**Films that contain cobalt: net spin moment per atom and work function**

For 7 films that contain cobalt, the table gives the net spin moment per atom and work function as calculated in SIESTA at the PBE level. Structure relaxation was done separately, with PBEsol, before these runs.

```
crystal	crystal structure	film	net moment per atom (μB)	work function (eV)
Ta2CoMo(110)	Heusler	8.8 Å	0.1	4.27
FeCoB2(100)	Pmn2_1	9.0 Å	0.3	4.85
Co3Mo(111)	Cu3Au type	8.2 Å	0.4	4.86
CoNiPd(110)	I4mm	5.5 Å	1.0	4.55
Co2NiCu(100)	I4/mmm	5.1 Å	1.1	4.50
CoPt(11-20)	WC type	5.4 Å	1.2	4.63
MnFeCo2(010)	Imm2	8.0 Å	2.3	4.45
```

Of all entries, MnFeCo2(010) has the largest net spin moment per atom (2.3 μB) and Ta2CoMo(110) the smallest net spin moment per atom (0.1 μB). Knowing the net spin moment per atom of a crystal in this table tells little about its work function.